## Crystals of space group Immm: formation energy, volume per atom and maximum zone-centre phonon frequency without LO shift

In CP2K, with PBE, the formation energy, volume per atom and maximum zone-centre phonon frequency without LO shift were calculated for 9 crystals of space group Immm, and the table reports the results.

\begin{tabular}{lrrr}
\hline
crystal & formation energy (eV/atom) & volume per atom (Å³) & max. phonon at Γ, no LO shift (cm⁻¹) \\
\hline
CoPd2Si6 & -0.2442 & 15.043 & 354.95 \\
CoRu2Si6 & -0.3219 & 14.152 & 430.29 \\
TiSi2 & -0.3644 & 14.134 & 303.43 \\
CoPt2Si6 & -0.4151 & 15.077 & 381.81 \\
Al6Co2Pt & -0.4462 & 15.916 & 347.04 \\
Lu2InN3 & -1.1227 & 13.503 & 510.73 \\
Ti2NbCN2 & -1.3466 & 10.174 & 644.96 \\
Si2GeSnO8 & -1.8879 & 9.628 & 842.10 \\
Zr2HfTiO8 & -3.3198 & 12.302 & 770.49 \\
\hline
\end{tabular}

The maximum zone-centre phonon frequency without LO shift ranges from 303.43 cm⁻¹ for TiSi2 to 842.10 cm⁻¹ for Si2GeSnO8. Where the volume per atom is larger, the maximum zone-centre phonon frequency without LO shift is usually lower. With a volume per atom of 15.077 Å³, CoPt2Si6 exceeds TiSi2 (14.134 Å³) in this respect, yet the maximum zone-centre phonon frequency without LO shift of CoPt2Si6, 381.81 cm⁻¹, is higher than that of TiSi2, 303.43 cm⁻¹. On average, the maximum zone-centre phonon frequency without LO shift is 378.52 cm⁻¹ for the 4 crystals that contain cobalt and 614.34 cm⁻¹ for the rest.